Calculations with LDA, performed in FLEUR, provide the minimum direct gaps of the 9 crystals that contain gallium gathered in the following table. The geometries were taken from an earlier relaxation with PBEsol. The mean atomic mass listed in the table follows from the formula alone and was not computed.

```
crystal     structure  mean atomic mass (u)  minimum direct gap (eV)
BaGaSnH          P3m1                 81.69                      0.2
GaInP2            R3m                 61.62                      0.5
Ga2Cu2TeS3         C2                 61.29                      0.5
LaGaO3         I4/mcm                 51.33                      3.6
Zn3GaInO6         R3m                 43.33                      1.0
YScGaN3          I4mm                 40.93                      0.6
Ga3AlN4         P-43m                 36.52                      2.4
AlGa3O6            R3                 33.21                      3.5
GaAlN2          P-4m2                 31.18                      2.9
```

The minimum direct gap ranges from 0.2 eV for BaGaSnH to 3.6 eV for LaGaO3. A larger minimum direct gap generally goes along with a lower mean atomic mass in this set. An example of an exception is provided by LaGaO3 and Ga3AlN4. The minimum direct gap is larger for LaGaO3 (3.6 eV) than for Ga3AlN4 (2.4 eV), but the mean atomic mass is higher for LaGaO3, at 51.33 u against 36.52 u. The mean minimum direct gap is 2.9 eV among the 3 crystals that contain aluminium and 1.1 eV among the remaining ones.